## Calculated mean nearest-neighbour distance, maximum zone-centre phonon frequency without LO shift, transverse speed of sound and shear modulus of crystals of three elements

This section collects mean nearest-neighbour distance, maximum zone-centre phonon frequency without LO shift, transverse speed of sound and shear modulus for 11 crystals of three elements. All values are my own PET-MAD-S 1.6 results from UPET.

| crystal | mean nearest-neighbour distance (Å) | max. phonon at Γ, no LO shift (cm⁻¹) | transverse speed of sound (km/s) | shear modulus (GPa) |
|---|---|---|---|---|
| Ta2WN3 (P-6m2) | 2.193 | 520.5 | 3.374 | 176 |
| ZrHf4N5 (R-3m) | 2.259 | 522.9 | 3.249 | 131 |
| Ta6CN5 (P2/m) | 2.160 | 803.7 | 2.466 | 91 |
| TiCuRu2 (P4/mmm) | 2.607 | 241.8 | 2.440 | 57 |
| Si4Ge5Sn (I-4) | 2.425 | 397.5 | 3.128 | 43 |
| In3AsP2 (C222) | 2.573 | 315.6 | 2.351 | 28 |
| ScGaSb2 (R-3m) | 2.900 | 205.2 | 2.055 | 25 |
| InAlSb2 (R3m) | 2.708 | 307.8 | 2.127 | 23 |
| BaLiSb (P-6m2) | 3.082 | 332.4 | 2.169 | 22 |
| Cs3RbBr4 (Im-3m) | 3.712 | 90.8 | 1.514 | 10 |
| ZrIn2F6 (C2/m) | 2.131 | 590.3 | 1.290 | 7 |

Crystals with a higher shear modulus mostly have a higher transverse speed of sound as well. ScGaSb2 and BaLiSb go against this: ScGaSb2 has the higher shear modulus of the two (25 GPa against 22 GPa), yet its transverse speed of sound is lower (2.055 km/s against 2.169 km/s). Among the 3 entries that contain nitrogen, the transverse speed of sound averages 3.030 km/s. The remaining crystals average 2.134 km/s.